# Computed change in volume per atom and distance to the site's neighbours across point defects in crystals that contain selenium

The following table gathers 7 point defects in crystals that contain selenium, together with their change in volume per atom and distance to the site's neighbours as calculated at the PBE+D3(BJ) level in GPAW.

```
crystal      crystal structure                      defect  change in volume (%)  mean distance to neighbours (Å)
ZrHf2Se6                 P-3m1   P-doped, cell of 36 atoms                  -1.5                            2.549
Ga2In2TeSe3               P3m1                    16.7% Cl                  -1.4                            2.828
SnSe2                CdI2 type  Cl-doped, cell of 27 atoms                  -1.2                            2.813
SnSeS                     P3m1                    12.5% Nb                  -0.6                            2.565
Ga4TeSe3                  P3m1                    8.33% As                  -0.3                            2.444
MoSeS                     P3m1                    8.33% As                  -0.2                            2.531
TaWSe2S2                  P3m1                     12.5% P                   0.0                            2.442
```

Crystals with a larger change in volume per atom tend to have a smaller distance to the site's neighbours. You can see an exception in Cl-doped SnSe2 and P-doped ZrHf2Se6: Cl-doped SnSe2 has the larger change in volume per atom of the two, -1.2 % compared with -1.5 %, and still its distance to the site's neighbours (2.813 Å) is larger than that of P-doped ZrHf2Se6 (2.549 Å). Grouping the crystals gives the following means for the change in volume per atom: -0.3 % for the 3 that contain sulfur, and -1.1 % for the remainder. As for the change in volume per atom, the two ends of the range are marked by TaWSe2S2 with 12.5% P with 0.0 % and by P-doped ZrHf2Se6 with -1.5 %.